For 12 crystals of three elements, the Poisson's ratio and elastic constant C44 were computed at the PET-OMAD-S level with UPET. The results are collected in the table.

```
crystal,structure,Poisson's ratio,C44 (GPa)
ZnGa2Te4,I-4,0.24,28
Al2SbAs,P-4m2,0.26,42
MgHfP2,R-3m,0.27,50
LiSbS3,R3c,0.28,27
In3SbS3,R3c,0.30,17
TiMoSi2,P-6m2,0.32,159
ScNi2Si2,I4/mmm,0.33,75
LiTaO3,R-3,0.33,16
BiVO4,P4/nbm,0.34,57
Cd4Te3Se,P-4m2,0.35,20
TaNbRu2,P4/mmm,0.36,67
InNiSb,half-Heusler,0.36,22
```

Within this set of crystals, the elastic constant C44 shows no evident dependence on the Poisson's ratio.